Here we turn to 10 crystals of two elements. Their density and mean nearest-neighbour distance, as calculated with PBE+D3(BJ) in the unnamed code, are listed in the table that follows.

```
crystal            density (g/cm³)  mean nearest-neighbour distance (Å)
TaS2 (rutile)                  6.9                                 2.41
CaI2 (CdI2 type)               4.1                                 3.12
Te11Se (C2)                    6.5                                 2.85
BP (R-3m)                      3.0                                 1.85
VS2 (R-3m)                     3.9                                 2.33
Te5Se (C2)                     6.4                                 2.81
MoN (P6_3mc)                   9.2                                 2.14
TeSe (C2)                      6.1                                 2.67
ZrS2 (P2_1/c)                  4.4                                 2.54
MoN (zinc blende)              7.4                                 2.00
```

In the table, CaI2 has the largest mean nearest-neighbour distance and BP the smallest, with values of 3.12 Å and 1.85 Å respectively. Comparing the density with the mean nearest-neighbour distance, we find no clear pattern connecting the two for these crystals.